Using VASP with PBE, I calculated the net spin moments per atom of 9 crystals that contain iron, as listed below. I took the mean atomic mass directly from the formula, as it did not come out of the calculations.

\begin{tabular}{lrrr}
\hline
crystal & structure & mean atomic mass (u) & net moment per atom (μB) \\
\hline
CaIn4Fe & Cmcm & 92.5 & 0.000 \\
La3ZnFe2Ni & Amm2 & 93.2 & 0.000 \\
Fe5Ir7B3 & Pmma & 110.5 & 0.000 \\
Ta2FeC2 & P4/mbm & 88.4 & 0.355 \\
K2MgFeF6 & C2/m & 27.2 & 0.400 \\
La7Fe4Ni12 & I-42m & 82.6 & 0.401 \\
GaFeSn & Cmce & 81.4 & 0.704 \\
HfVFe4 & P6\_3/mmc & 75.5 & 0.811 \\
Li4Fe3Ge & R32 & 33.5 & 0.828 \\
\hline
\end{tabular}

Crystals with a higher mean atomic mass mostly had a smaller net spin moment per atom. This did not hold for GaFeSn compared with K2MgFeF6. With a higher mean atomic mass of 81.4 u against 27.2 u, GaFeSn still had a larger net spin moment per atom, 0.704 μB against 0.400 μB.